For 12 molybdenum-doped crystals, the change in volume per atom and substitution energy below were calculated with SevenNet-l3i5 in SevenNet.

\begin{tabular}{lrrrr}
\hline
crystal & crystal structure & defect & change in volume (\%) & substitution energy (eV) \\
\hline
HfFe2 & cubic Laves & Mo-doped, cell of 24 atoms & 1.402 & 0.559 \\
TaNb2CN2 & P-6m2 & Mo-doped, cell of 24 atoms & -0.532 & 0.900 \\
HfNbCN & R3m & Mo-doped, cell of 28 atoms & -0.130 & 1.580 \\
Ti3PtSi4 & Pm & Mo-doped, cell of 32 atoms & -0.442 & 0.583 \\
SnS & Pnma & Mo-doped, cell of 32 atoms & 0.537 & 1.152 \\
ZrHfTiN3 & P3m1 & Mo-doped, +3\% biaxial strain in the (0001) plane, cell of 24 atoms & 0.071 & 3.178 \\
Ti & hcp & Mo-doped, cell of 36 atoms & -0.190 & -0.226 \\
TiRu & CsCl type & Mo-doped, cell of 32 atoms & 0.227 & 1.986 \\
HfTi3C2N2 & P4/mmm & Mo-doped, cell of 32 atoms & -0.011 & 2.322 \\
CdTe & zinc blende & Mo-doped, cell of 32 atoms & -1.045 & 3.385 \\
W & bcc & Mo-doped, cell of 32 atoms & -0.065 & -0.094 \\
TaVC2 & R-3m & Mo-doped, cell of 28 atoms & -0.203 & 1.354 \\
\hline
\end{tabular}

Across these entries, substitution energy and change in volume per atom vary without a clear connection. The substitution energy is highest for Mo-doped CdTe (3.385 eV) and lowest for Mo-doped Ti (-0.226 eV). The pure elements serve as the reservoir for exchanged atoms, and every defect is neutral.